### Results for crystals of space group Fm-3m: extinction coefficient at 589 nm, band gap and lattice parameter a

This table holds calculated extinction coefficient at 589 nm, band gap and lattice parameter a for 9 crystals of space group Fm-3m, obtained with r2SCAN in VASP. The mean atomic mass was not a calculated result but followed from the formula.

| crystal | extinction coefficient at 589 nm | band gap (eV) | a (Å) | mean atomic mass (u) |
|---|---|---|---|---|
| TiSnBr6 | 0.53 | 1.50 | 10.8589 | 80.75 |
| TiSnCl6 | 0.07 | 1.72 | 10.2712 | 47.41 |
| TiSnF6 | 0.00 | 2.73 | 8.5245 | 35.07 |
| Ba2NbSnO6 | 0.04 | 0.00 | 8.4242 | 58.23 |
| ScTaSn2O6 | 0.01 | 2.22 | 8.1160 | 55.93 |
| Ba2TiTaO6 | 0.10 | 0.00 | 8.1080 | 59.95 |
| TiTaSn2O6 | 0.13 | 0.00 | 7.9767 | 56.22 |
| Sr2TaAlO6 | 0.00 | 4.11 | 7.7936 | 47.92 |
| TiSnH6 | 0.23 | 0.00 | 7.4679 | 21.58 |

Crystals with a larger band gap mostly had a lower extinction coefficient at 589 nm. A counterexample was TiSnBr6 compared with Ba2NbSnO6. Its band gap of 1.50 eV exceeded the 0.00 eV of Ba2NbSnO6, but its extinction coefficient at 589 nm of 0.53 was higher than the 0.04 of Ba2NbSnO6. Across the table, the 6 crystals that contain titanium had a mean extinction coefficient at 589 nm of 0.18, and the others one of 0.02.